### Calculated density of states near the Fermi level, Fermi velocity and volume per atom for crystals of space group P3m1 that contain oxygen

So what we're looking at is density of states near the Fermi level, Fermi velocity and volume per atom for 8 crystals of space group P3m1 that contain oxygen, all calculated with PBEsol in Quantum ESPRESSO 7.5.

| crystal | DOS within 0.2 eV of the Fermi level (states/eV per atom) | mean Fermi velocity (×10⁵ m/s) | volume per atom (Å³) |
|---|---|---|---|
| LiCuO2 | 1.1 | 1.26 | 9.4 |
| VWCO | 0.9 | 1.89 | 11.3 |
| NbWCO | 0.8 | 2.09 | 12.5 |
| CoHgSeO | 0.8 | 3.65 | 17.1 |
| TaWCO | 0.8 | 2.12 | 12.5 |
| WMoCO | 0.4 | 3.16 | 11.9 |
| ZnHgSeO | 0.3 | 2.79 | 18.7 |
| GaCuSO | 0.3 | 3.61 | 14.8 |

A crystal with a larger volume per atom here usually has a lower density of states near the Fermi level, though it isn't a strict rule. If you compare CoHgSeO with WMoCO, it goes against the trend. CoHgSeO has the larger volume per atom (17.1 Å³ against 11.9 Å³), and still its density of states near the Fermi level (0.8 states/eV per atom) is higher than that of WMoCO (0.4 states/eV per atom). Among these crystals, ZnHgSeO has the largest volume per atom, 18.7 Å³, while LiCuO2 has the smallest, 9.4 Å³. For the volume per atom, the 4 crystals that contain carbon give a mean of 12.1 Å³, and all the others a mean of 15.0 Å³.